**Band gaps, calculated for crystals that contain arsenic**

Using GLLB-SC in GPAW, the band gaps were calculated for 8 crystals that contain arsenic, and the results are tabulated below. Before the calculations, the structures were relaxed using r2SCAN. The mean atomic mass is fixed by the formula and does not depend on the calculations.

| crystal | band gap (eV) | mean atomic mass (u) |
|---|---|---|
| In2AsP (P-4m2) | 0.593 | 83.88 |
| RuAs2 (Pnnm) | 0.572 | 83.64 |
| Al3GaSb2As2 (Pm) | 0.789 | 68.00 |
| AlGa2As3 (Imm2) | 1.714 | 65.20 |
| Ga3As2P (Imm2) | 1.569 | 65.00 |
| Al3InAs4 (Amm2) | 2.106 | 61.93 |
| MgCdSi2As2P2 (P-4) | 2.431 | 50.58 |
| B3AsO6 (C2) | 7.305 | 20.33 |

Where the band gap is larger, the mean atomic mass is mostly lower. For In2AsP and RuAs2 the order is different: In2AsP has the larger band gap (0.593 eV versus 0.572 eV), while its mean atomic mass (83.88 u) is higher than that of RuAs2 (83.64 u). The largest band gap belongs to B3AsO6 and the smallest band gap to RuAs2.